Crystals that contain lead: calculated volume per atom and minimum direct gap

The volume per atom and minimum direct gap shown here for 11 crystals that contain lead were obtained by calculation, with PW91 as the method and VASP 6.6.1 as the program. Unlike the other columns, the mean atomic mass needs no calculation beyond the chemical formula.

| crystal | volume per atom (Å³) | mean atomic mass (u) | minimum direct gap (eV) |
|---|---|---|---|
| Cs4PbBr6 (R-3c) | 45.3 | 111 | 3.90 |
| CdPb5Te6 (C2/m) | 34.2 | 160 | 0.94 |
| Li3GaPbTe4 (P-43m) | 32.0 | 90 | 0.65 |
| Pb4Te2SeS (P2/m) | 31.7 | 149 | 0.58 |
| Pb3TeSe2 (P-3m1) | 31.6 | 151 | 0.54 |
| Cd2SnPb2S5 (R3m) | 24.0 | 92 | 0.70 |
| PbO2 (rutile) | 16.2 | 80 | 1.10 |
| Ba3ZrPb2O9 (P-3m1) | 16.1 | 71 | 0.84 |
| HfTiPb2O6 (Pmm2) | 13.9 | 74 | 2.36 |
| TiSnPb2O6 (Pmm2) | 13.8 | 68 | 1.92 |
| ScTaPb2O6 (Fm-3m) | 13.7 | 74 | 2.59 |

The mean atomic mass and the volume per atom tend to move together. A higher mean atomic mass usually comes with a larger volume per atom, but not in every case. The tendency does not always hold. For Pb3TeSe2 the mean atomic mass is 151 u, for Cs4PbBr6 it is 111 u. The volume per atom of Pb3TeSe2 is 31.6 Å³, which is smaller than the 45.3 Å³ of Cs4PbBr6. The largest volume per atom in the table belongs to Cs4PbBr6, at 45.3 Å³, and the smallest to ScTaPb2O6, at 13.7 Å³. The mean volume per atom is 14.7 Å³ for the 5 crystals that contain oxygen and 33.1 Å³ for all the others.